Calculated longitudinal speed of sound and transverse speed of sound of crystals of three elements

In the table, 10 crystals of three elements appear with their longitudinal speed of sound and transverse speed of sound. Each value was calculated with PBEsol in the unnamed code.

| crystal | structure | longitudinal speed of sound (km/s) | transverse speed of sound (km/s) |
|---|---|---|---|
| PdPt3Si4 | Pm | 5.1 | 2.6 |
| NbMo2Si6 | C222 | 8.3 | 5.1 |
| Al4PN3 | P-43m | 9.4 | 5.3 |
| Si2SnC | P31m | 6.7 | 3.9 |
| ZrHfN2 | P6_3/mmc | 7.0 | 4.2 |
| CdHg2S3 | Imm2 | 3.5 | 1.6 |
| AlGaIr2 | P4/mmm | 4.8 | 2.1 |
| GaIn3Sb4 | Pmm2 | 3.6 | 2.0 |
| Zr2HfN3 | Immm | 7.2 | 4.1 |
| TaW2Ge6 | C222 | 5.3 | 3.1 |

Reading down the column, we found the highest longitudinal speed of sound for Al4PN3 (9.4 km/s) and the lowest longitudinal speed of sound for CdHg2S3 (3.5 km/s). When the crystals were compared by transverse speed of sound and by longitudinal speed of sound, a higher transverse speed of sound was mostly matched by a higher longitudinal speed of sound. One exception was ZrHfN2. Its transverse speed of sound of 4.2 km/s was higher than the 4.1 km/s of Zr2HfN3, but its longitudinal speed of sound of 7.0 km/s was lower than the 7.2 km/s of Zr2HfN3. Taking only the 3 crystals that contain nitrogen, we obtained a mean longitudinal speed of sound of 7.9 km/s, compared with 5.3 km/s for all others.